A data brief on crystals with the bcc structure: lattice parameter a and elastic constant C44

We calculated the lattice parameter a and elastic constant C44 of 7 crystals with the bcc structure with PW91, using VASP 6.6.1. The results are summarized in the table.

| crystal | a (Å) | C44 (GPa) |
|---|---|---|
| Ba | 5.0018 | 11 |
| K | 5.2778 | 3 |
| Cs | 6.1339 | 1 |
| Au | 3.3081 | 53 |
| Ta | 3.3211 | 69 |
| W | 3.1907 | 137 |
| V | 2.9936 | 21 |

In most cases, a crystal whose lattice parameter a is larger has a lower elastic constant C44. For Ta and V, the relation is reversed. The lattice parameter a of Ta is larger (3.3211 Å against 2.9936 Å), but its elastic constant C44 is higher (69 GPa against 21 GPa). The elastic constant C44 ranges from 1 GPa for Cs to 137 GPa for W.